This table holds calculated density of states near the Fermi level, volume per atom and density for 14 crystals that contain tin. The method is revTPSS, the program VASP. The mean atomic mass is not a calculated result but follows from the formula.

\begin{tabular}{lrrrr}
\hline
crystal & DOS within 0.2 eV of the Fermi level (states/eV per atom) & volume per atom (Å³) & density (g/cm³) & mean atomic mass (u) \\
\hline
Ge2Sn3 (P4/mbm) & 0.5 & 23.137 & 7.197 & 100.28 \\
InSn (C2/m) & 0.5 & 25.846 & 7.502 & 116.76 \\
AuSn4 (Ccce) & 0.4 & 24.750 & 9.014 & 134.36 \\
AgSn (R-3m) & 0.3 & 20.912 & 8.996 & 113.29 \\
Si3Sn4C (Pm) & 0.3 & 21.462 & 5.523 & 71.39 \\
Au5Sn (R32) & 0.3 & 17.812 & 17.146 & 183.93 \\
Ag5AuSn2 (Amm2) & 0.3 & 18.177 & 11.120 & 121.72 \\
Cu5AuSn2 (Amm2) & 0.3 & 14.581 & 10.707 & 94.02 \\
Si3Sn5 (P1) & 0.2 & 25.429 & 5.533 & 84.73 \\
Ge2SnPb (R3m) & 0.1 & 30.572 & 6.398 & 117.79 \\
SiGe2Sn (R3m) & 0.0 & 25.078 & 4.835 & 73.01 \\
Ge5Sn (I-4m2) & 0.0 & 25.087 & 5.316 & 80.31 \\
Si4GeSn3 (Cmm2) & 0.0 & 25.550 & 4.396 & 67.64 \\
Si4GeSn3 (P2) & 0.0 & 25.555 & 4.395 & 67.64 \\
\hline
\end{tabular}

A higher density tends to go with a higher mean atomic mass. Against this tendency, Cu5AuSn2 has a higher density than Ge2SnPb (10.707 g/cm³ against 6.398 g/cm³) and yet a lower mean atomic mass (94.02 u against 117.79 u). The lower density of Ge2SnPb compared with Cu5AuSn2 comes from its volume per atom, 30.572 Å³ against 14.581 Å³. This more than offsets its heavier atoms.